### Computed maximum zone-centre phonon frequency without LO shift and lattice parameter a across crystals of space group P3m1

The table below lists the maximum zone-centre phonon frequency without LO shift and lattice parameter a of 10 crystals of space group P3m1. All values were calculated with PBE+D3(BJ) in VASP.

```json
[
  {"crystal": "Ga2In2SeS3", "max. phonon at Γ, no LO shift (cm⁻¹)": 326.3, "a (Å)": 3.760},
  {"crystal": "Cd2AsI", "max. phonon at Γ, no LO shift (cm⁻¹)": 207.0, "a (Å)": 4.502},
  {"crystal": "ZrAg2WS4", "max. phonon at Γ, no LO shift (cm⁻¹)": 425.0, "a (Å)": 3.294},
  {"crystal": "YScO3", "max. phonon at Γ, no LO shift (cm⁻¹)": 552.1, "a (Å)": 3.525},
  {"crystal": "ZnHgS2", "max. phonon at Γ, no LO shift (cm⁻¹)": 325.1, "a (Å)": 3.960},
  {"crystal": "AlGaPN", "max. phonon at Γ, no LO shift (cm⁻¹)": 701.0, "a (Å)": 3.483},
  {"crystal": "TiSnSeS3", "max. phonon at Γ, no LO shift (cm⁻¹)": 365.0, "a (Å)": 3.555},
  {"crystal": "GePbP2", "max. phonon at Γ, no LO shift (cm⁻¹)": 404.8, "a (Å)": 3.811},
  {"crystal": "In2Se2S", "max. phonon at Γ, no LO shift (cm⁻¹)": 260.6, "a (Å)": 3.915},
  {"crystal": "Ga4In4Se5S3", "max. phonon at Γ, no LO shift (cm⁻¹)": 307.9, "a (Å)": 3.830}
]
```

As a rule, where the lattice parameter a is larger, the maximum zone-centre phonon frequency without LO shift is lower. YScO3 and ZrAg2WS4 go against this tendency: YScO3 has the larger lattice parameter a (3.525 Å against 3.294 Å), yet its maximum zone-centre phonon frequency without LO shift is higher, 552.1 cm⁻¹ against 425.0 cm⁻¹. In the maximum zone-centre phonon frequency without LO shift column, the top value is found for AlGaPN and the bottom value for Cd2AsI, 701.0 cm⁻¹ and 207.0 cm⁻¹ respectively.